### Status of the band gaps calculations for crystals that contain tin

The table below lists the band gaps I have calculated so far for 7 crystals that contain tin, using HSE03 in the unnamed code. The crystal structures used here had already been relaxed with rVV10 before I ran these calculations. Unlike the other columns, the mean atomic mass needs no calculation beyond the formula.

```
crystal            mean atomic mass (u)  band gap (eV)
TiSnPb2S6 (Fm-3m)                    77          0.000
PtSnTe4 (P-3m1)                     137          0.000
Sn2Te3Se (P3m1)                     117          0.000
SnSb2Te4 (R-3m)                     125          0.308
Sn4Te2SeS (Pm)                      105          0.886
GeSnSeS (Pmc2_1)                     76          0.910
Ge3SnSe3S (Pm)                       76          1.107
```

I see a general tendency for a higher mean atomic mass to go with a smaller band gap. The trend fails for SnSb2Te4 and TiSnPb2S6. SnSb2Te4 leads in mean atomic mass, 125 u to 77 u, and yet its band gap of 0.308 eV is larger than the 0.000 eV of TiSnPb2S6. I compared TiSnPb2S6 and Ge3SnSe3S, whose mean atomic mass is almost the same at 77 u and 76 u. Their band gap, however, is clearly different, 0.000 eV for the first and 1.107 eV for the second. The 4 crystals that contain sulfur have a mean band gap of 0.726 eV, while the others average 0.103 eV.